For 16 crystals with the Heusler structure that contain copper, the table gives entropy at 298 K and lattice parameter a as calculated with PET-OMAD-S in UPET.

```
crystal  entropy at 298 K (J/(K·mol of atoms))   a (Å)
TiInCu2                                     36  6.1633
Al2CoCu                                     27  5.7673
Al2NiCu                                     29  5.8055
LiCu2Ge                                     33  5.8037
ZrAlCu2                                     34  6.1697
HfZnCu2                                     38  6.0897
HfInCu2                                     39  6.3175
Al2CuRh                                     30  5.9282
YScCu2                                      41  6.6465
YInCu2                                      40  6.5383
LiZnCu2                                     32  5.7780
LuInCu2                                     42  6.4725
TiGaCu2                                     35  5.9396
TiAlCu2                                     31  5.9568
LiAlCu2                                     28  5.8153
ZrInCu2                                     38  6.3427
```

At the top of the range, YScCu2 reaches a lattice parameter a of 6.6465 Å. At the bottom stands Al2CoCu with 5.7673 Å. As a rule, a larger lattice parameter a goes with a higher entropy at 298 K in this table. Al2CuRh runs against this: its lattice parameter a is larger than that of LiCu2Ge (5.9282 Å against 5.8037 Å), yet its entropy at 298 K, 30 J/(K·mol of atoms), is lower than the 33 J/(K·mol of atoms) of LiCu2Ge. Replacing one element by the next heavier member of its group, as in TiAlCu2 5.9568 Å, TiGaCu2 5.9396 Å, TiInCu2 6.1633 Å, does not move the lattice parameter a steadily one way.